Below are the defect formation energy, outward shift of the neighbours and maximum shift of a host atom of 11 point defects in crystals that contain niobium. None of these numbers comes from experiment. They were all calculated in VASP at the PBEsol level.

| crystal | crystal structure | defect | defect formation energy (eV) | mean outward shift of neighbours (Å) | max. shift of a host atom (Å) |
|---|---|---|---|---|---|
| Li2TaNbS6 | R3 | Nb-on-Li antisite (site 2 of 2), cell of 30 atoms | 0.05 | −0.07 | 0.367 |
| NbAl6W | P4/mmm | Al vacancy (next to 8 Al and 4 W), cell of 31 atoms | 0.45 | −0.02 | 0.070 |
| Ti4Nb3Al9 | P4/mmm | Al-on-Ti antisite (site 3 of 3), cell of 32 atoms | 0.57 | −0.01 | 0.110 |
| TiNbCo4 | F-43m | Co-on-Nb antisite, cell of 24 atoms | 1.01 | −0.05 | 0.227 |
| TaNbCN | R3m | N vacancy, cell of 27 atoms | 1.55 | 0.00 | 0.060 |
| TaNbCo4 | F-43m | Nb vacancy, cell of 23 atoms | 2.75 | −0.05 | 0.284 |
| NbCr2 | cubic Laves | Cr vacancy, cell of 23 atoms | 2.76 | −0.07 | 0.074 |
| TaNbN2 | P-3m1 | Ta vacancy, cell of 35 atoms | 2.97 | 0.08 | 0.152 |
| RbNbO3 | Amm2 | Rb vacancy, cell of 29 atoms | 4.42 | 0.01 | 0.062 |
| TaNb3O8 | Cmmm | O vacancy (site 2 of 3), cell of 23 atoms | 5.75 | −0.05 | 0.291 |
| Ta3NbO10 | Amm2 | Ta vacancy (site 3 of 3), cell of 27 atoms | 18.50 | −0.19 | 0.633 |

A rough rule holds in this set. A larger outward shift of the neighbours tends to come with a smaller maximum shift of a host atom. Treat it as a tendency only. Here is a case that breaks the rule. The Ta vacancy in TaNbN2 has an outward shift of the neighbours of 0.08 Å, the Al vacancy in NbAl6W one of −0.02 Å. So the outward shift of the neighbours is larger for the Ta vacancy in TaNbN2. Its maximum shift of a host atom is 0.152 Å, though, and that is larger than 0.070 Å for the Al vacancy in NbAl6W. In this set, the Ta vacancy in Ta3NbO10 has the largest maximum shift of a host atom: 0.633 Å. The N vacancy in TaNbCN lies at the other end, with 0.060 Å. The defects are neutral. Their energies are for atoms exchanged with the pure elements.